The following table contains the mean nearest-neighbour distance, formation energy and density of 15 crystals of three elements. These values were obtained by calculation with PBEsol, run in Quantum ESPRESSO 7.5. Unlike the other columns, the mean atomic mass was taken from the formula rather than calculated.

\begin{tabular}{lrrrrr}
\hline
crystal & structure & mean nearest-neighbour distance (Å) & formation energy (eV/atom) & density (g/cm³) & mean atomic mass (u) \\
\hline
TaNbRu2 & P2/m & 2.614 & -0.2959 & 12.8 & 119 \\
Ca2SnO4 & Pbam & 2.157 & -2.5711 & 4.8 & 38 \\
AlIn5Bi6 & P-4m2 & 3.084 & 0.0132 & 8.9 & 155 \\
YScN2 & Cm & 2.285 & -1.9360 & 5.3 & 40 \\
AlIn2P3 & Imm2 & 2.422 & -0.3284 & 4.1 & 58 \\
BaLaCd4 & F-43m & 3.200 & -0.2971 & 7.6 & 121 \\
Hf3TiO8 & I-42m & 1.974 & -3.5044 & 9.2 & 59 \\
Sr2MoO4 & I4/mmm & 2.115 & -2.6081 & 5.8 & 48 \\
Hf2SeN2 & Immm & 2.248 & -1.7450 & 8.9 & 93 \\
CdSnS2 & R3m & 2.573 & -0.3676 & 4.3 & 74 \\
Al7GaN8 & P3m1 & 1.898 & -1.3841 & 3.6 & 23 \\
Cu4AuPd3 & Pmm2 & 2.582 & -0.0915 & 12.0 & 96 \\
MgHfO3 & R3c & 2.035 & -3.2762 & 7.3 & 50 \\
MnSeO4 & Cmcm & 1.731 & -0.9729 & 4.2 & 33 \\
Y2Sc3N5 & I4/mmm & 2.234 & -1.9362 & 5.1 & 38 \\
\hline
\end{tabular}

The highest formation energy in the table was that of AlIn5Bi6 (0.0132 eV/atom), and the lowest was that of Hf3TiO8 (-3.5044 eV/atom). The table showed a tendency for the formation energy to be higher in crystals where the mean nearest-neighbour distance was larger.

Compared with MnSeO4, Ca2SnO4 had a larger mean nearest-neighbour distance, 2.157 Å against 1.731 Å, and yet a lower formation energy, -2.5711 eV/atom against -0.9729 eV/atom, contrary to the tendency. For the 3 crystals in the table that contain hafnium, the formation energy averaged -2.8419 eV/atom. The remaining crystals averaged -1.0646 eV/atom.